## Lattice parameter a and density of crystals of space group Pmc2_1 that contain germanium

Each row is one of 10 crystals of space group Pmc2_1 that contain germanium. The columns give the lattice parameter a and density. These are calculated values (PBEsol, GPAW).

| crystal | a (Å) | density (g/cm³) |
|---|---|---|
| GeSnSeS | 3.91 | 5.5 |
| Ni4Si3Ge | 3.35 | 6.7 |
| Ni2SiGe | 3.43 | 7.2 |
| CoNiSiGe | 3.23 | 7.4 |
| YTaSiGe | 3.83 | 8.6 |
| NiPdGe2 | 3.50 | 8.9 |
| YTaGe2 | 3.92 | 9.3 |
| NiIrSiGe | 3.42 | 10.6 |
| NiPtGe2 | 3.56 | 11.3 |
| PdPtGe2 | 3.64 | 11.6 |

Knowing the lattice parameter a of a crystal in this table does not help you guess its density. Of all crystals in the table, YTaGe2 has the largest lattice parameter a (3.92 Å). CoNiSiGe has the smallest lattice parameter a (3.23 Å).